Crystals of space group Amm2: Debye temperature, volume per atom and Young's modulus

Below are 10 crystals of space group Amm2. For each one, the table shows the Debye temperature, volume per atom and Young's modulus that come out of our MACE-MPA-0 calculations in MACE.

```
crystal	elastic Debye temperature (K)	volume per atom (Å³)	Young's modulus (GPa)
Zr3CoPd2Ge3	384.47	16.74	190.3
GaIn3Sb3P	200.01	32.26	50.0
LaTaCoAu	169.45	20.89	60.9
BaSrCu2Ge6	220.20	21.43	54.5
Y2Mn2AlSb	292.53	21.46	84.4
Pd3PtSi4	356.11	14.18	162.8
SrSc4PbO8	487.12	13.10	167.7
Al2In6SbAs7	230.37	28.73	59.2
Ba2SiGe	190.77	32.59	41.1
ZrTa2NbSi8	500.62	15.21	248.2
```

Of all these crystals, SrSc4PbO8 shows the smallest volume per atom at 13.10 Å³, while Ba2SiGe reaches 32.59 Å³, the largest volume per atom here. If we compare any two crystals, the one with the larger volume per atom most often has the lower Young's modulus. Zr3CoPd2Ge3 breaks this: its volume per atom is 16.74 Å³ against 14.18 Å³ for Pd3PtSi4, so it has the larger volume per atom, yet its Young's modulus of 190.3 GPa is higher than the 162.8 GPa of Pd3PtSi4.